## Calculated Grüneisen parameter, elastic constant C44, heat capacity at 300 K and estimated Vickers hardness of crystals that contain arsenic

Each row of the table is one of 16 crystals that contain arsenic. The columns give the Grüneisen parameter, elastic constant C44, heat capacity at 300 K and estimated Vickers hardness. All entries were obtained with PET-OMAD-S in UPET 0.3.1.

| crystal | Grüneisen parameter at 300 K | C44 (GPa) | isobaric heat capacity at 300 K (J/(K·mol of atoms)) | estimated Vickers hardness (GPa) |
|---|---|---|---|---|
| BAs (wurtzite) | 0.21 | 88.5 | 17.4 | 16 |
| Al4Sb3As (P3m1) | 0.34 | 24.9 | 22.7 | 4 |
| AlInAs2 (R3m) | 0.46 | 24.7 | 23.1 | 4 |
| Al2InAs3 (P3m1) | 0.46 | 26.5 | 22.8 | 5 |
| Al2GaAsP2 (I-4m2) | 0.49 | 52.5 | 21.7 | 6 |
| AlAs (zinc blende) | 0.49 | 48.1 | 22.2 | 6 |
| AlGa2InAs4 (P-42m) | 0.55 | 43.2 | 23.3 | 5 |
| GaIn3As4 (P-43m) | 0.58 | 35.8 | 23.8 | 4 |
| GaAl3As4 (R3m) | 0.58 | 31.8 | 22.5 | 5 |
| AlGa2InAs4 (P-4m2) | 0.60 | 41.8 | 23.3 | 5 |
| Al2BAsP2 (I-4m2) | 0.61 | 57.9 | 20.1 | 7 |
| Ga3AsP2 (I-4m2) | 0.67 | 56.1 | 22.5 | 6 |
| AlIn2As3 (P3m1) | 0.68 | 23.5 | 23.4 | 4 |
| Ga2InAs3 (I-4m2) | 0.69 | 40.0 | 23.6 | 5 |
| GaIn3As4 (P-4m2) | 0.83 | 34.6 | 23.9 | 4 |
| Ga2BSbAs2 (I-4m2) | 0.86 | 47.9 | 22.4 | 6 |

Crystals with a higher estimated Vickers hardness mostly have a higher elastic constant C44 as well. An exception appears with Al2InAs3 and GaIn3As4 (P-43m). With 5 GPa, Al2InAs3 has the higher estimated Vickers hardness, while GaIn3As4 (P-43m) has 4 GPa. The elastic constant C44 of Al2InAs3, 26.5 GPa, is lower than the 35.8 GPa of GaIn3As4 (P-43m). Split the table into the 3 crystals that contain boron and the others. The mean elastic constant C44 is 64.8 GPa in the first group. It is 37.2 GPa in the second.

Calculations of this kind leave open whether each crystal can be made. Some of the crystals exist only on paper.